# Calculated mean nearest-neighbour distance, Debye temperature and formation energy of crystals of space group P-43m

For 10 crystals of space group P-43m, the mean nearest-neighbour distance, Debye temperature and formation energy were calculated with PET-OMat-S in UPET. The results are given in the following table.

```
crystal,mean nearest-neighbour distance (Å),elastic Debye temperature (K),formation energy (eV/atom)
Hg4TeSe3,2.7462,148,-0.1803
ZnHg3Se4,2.5844,167,-0.3118
Cd4TeSe3,2.7197,176,-0.5748
Zn4TeSe3,2.5218,253,-0.6358
MgZn7Si4,2.5647,268,0.0824
Zr4NiPd3Sn4,2.7063,325,-0.7612
Ti4Pd3PtGe4,2.5806,342,-0.6817
VMn3Fe4Co4Si4,2.4218,551,-0.4315
Al3InN4,1.9533,695,-1.0158
MoSi3C4,1.9286,726,0.1706
```

At 726 K, the Debye temperature of MoSi3C4 is the highest in this set. That of Hg4TeSe3, at 148 K, is the lowest. A tendency is apparent: where the mean nearest-neighbour distance is larger, the Debye temperature is usually lower. This does not hold for Zr4NiPd3Sn4 and Zn4TeSe3. The mean nearest-neighbour distance is 2.7063 Å for Zr4NiPd3Sn4 and 2.5218 Å for Zn4TeSe3, whereas the Debye temperature is 325 K for Zr4NiPd3Sn4 and 253 K for Zn4TeSe3, so that the Debye temperature of Zr4NiPd3Sn4 is higher. A monotonic decrease in Debye temperature is seen down the group in the series Zn4TeSe3 253 K, Cd4TeSe3 176 K, Hg4TeSe3 148 K. The 4 crystals that contain selenium have a mean Debye temperature of 186 K, compared with 484 K for the remaining crystals.

Calculations of this kind do not establish whether all of these crystals can be made, and some of them exist only on paper.